# Mean nearest-neighbour distance and surface energy across films that contain arsenic

The following table collects calculated values of the mean nearest-neighbour distance and surface energy for 9 films that contain arsenic. Each value was obtained with MACE-MPA-0, as implemented in MACE.

```
crystal         crystal structure    film  mean nearest-neighbour distance (Å)  surface energy (J/m²)
InAs(10-10)              wurtzite   3.8 Å                               2.6430                    0.4
Al2BiAs(11-20)                R3m   4.2 Å                               2.5313                    0.4
Ga2SbAs(11-20)               P3m1   4.2 Å                               2.5009                    0.4
Al3SbAs2(100)                Imm2   8.3 Å                               2.4844                    0.6
AlAs(110)             zinc blende  10.0 Å                               2.4487                    0.7
In3AsPN(11-20)               P3m1   6.1 Å                               2.3490                    0.4
FeCoAs2(010)               Pmn2_1   5.2 Å                               2.3282                    1.2
CoAs(010)                    Pnma   3.5 Å                               2.3199                    0.8
NiAs2(100)                   Pnnm   4.7 Å                               2.2777                    1.2
```

The mean nearest-neighbour distance ranges from 2.2777 Å for NiAs2(100) to 2.6430 Å for InAs(10-10). The surface energy and the mean nearest-neighbour distance tend to move in opposite directions. Al3SbAs2(100) and In3AsPN(11-20) run against this tendency. Al3SbAs2(100) has the higher surface energy (0.6 J/m² against 0.4 J/m²), yet its mean nearest-neighbour distance is larger (2.4844 Å against 2.3490 Å).